Calculations with r2SCAN+D3(BJ) in GPAW supply the effective electron mass and minimum direct gap of 6 crystals of four elements, which the following table sets side by side. A prior relaxation with PBE+D3(BJ) fixes the crystal structures used here. The mean atomic mass does not come from the calculations. It follows directly from the chemical formula.

```
crystal     structure  electron mass (mₑ)  mean atomic mass (u)  minimum direct gap (eV)
Na2CaH2Cl2     P4/mmm                 0.6                 22.71                     3.18
K2CaH2Cl2      P4/mmm                 0.8                 27.31                     4.02
BiSbI3Cl3          P3                 0.5                102.22                     2.45
AlInPCl           R3m                 0.4                 52.06                     1.57
Cs2CaH2Cl2     P4/mmm                 1.2                 54.12                     4.38
Rb2CaH2Cl2     P4/mmm                 0.9                 40.56                     4.22
```

- The ranking by minimum direct gap and the ranking by effective electron mass agree completely.
- Swapping one element for its heavier neighbour in the same group raises the minimum direct gap each time: Na2CaH2Cl2 3.18 eV, K2CaH2Cl2 4.02 eV, Rb2CaH2Cl2 4.22 eV, Cs2CaH2Cl2 4.38 eV.
- Between AlInPCl, at 1.57 eV, and Cs2CaH2Cl2, at 4.38 eV, lie the minimum direct gaps of all the other crystals.